## Table of electron affinity, band gap and ionisation energy for sheets that contain tellurium

All entries in the table come from r2SCAN+D3(BJ) calculations in GPAW and give the electron affinity, band gap and ionisation energy of 16 sheets that contain tellurium.

| crystal | form | electron affinity (eV) | band gap (eV) | ionisation energy (eV) |
|---|---|---|---|---|
| HfTeSe | parallel, Se over Se | 4.778 | 0.151 | 4.928 |
| Hf3Te2Se3S | 2 layers | 4.832 | 0.271 | 5.103 |
| AsPTe3 | 2 layers | 4.116 | 0.468 | 4.583 |
| BiSb3Te3Se3 | 2 layers | 4.595 | 0.538 | 5.133 |
| CrSiTe3 | 2 layers | 4.487 | 0.730 | 5.217 |
| Sb2TeSe2 | parallel, Se over Te | 4.617 | 0.742 | 5.359 |
| HgPbTe2 | single layer | 4.660 | 0.790 | 5.450 |
| Sb2Te2Se | single layer | 4.346 | 0.860 | 5.205 |
| BiSbTeSe2 | 2 layers | 4.668 | 0.919 | 5.587 |
| Bi2Sb2Te5Se | single layer | 4.401 | 0.928 | 5.329 |
| Mo2TeSe2S | 2 layers | 4.151 | 1.329 | 5.479 |
| W2TeSe3 | 2 layers | 3.981 | 1.359 | 5.340 |
| InTe | turned 180°, Te over a hollow | 3.889 | 1.368 | 5.257 |
| GaIn5Te3Se3 | single layer | 3.950 | 1.902 | 5.851 |
| GaTeCl | 2 layers | 4.219 | 2.654 | 6.873 |
| TeSeO6 | 2 layers | 6.476 | 3.073 | 9.549 |

A larger band gap mostly goes with a higher ionisation energy, though not in every case. The trend does not hold for InTe and HgPbTe2, among others: InTe has the larger band gap of the two (1.368 eV against 0.790 eV) but a lower ionisation energy (5.257 eV against 5.450 eV). TeSeO6 has the largest band gap (3.073 eV) and HfTeSe the smallest band gap (0.151 eV).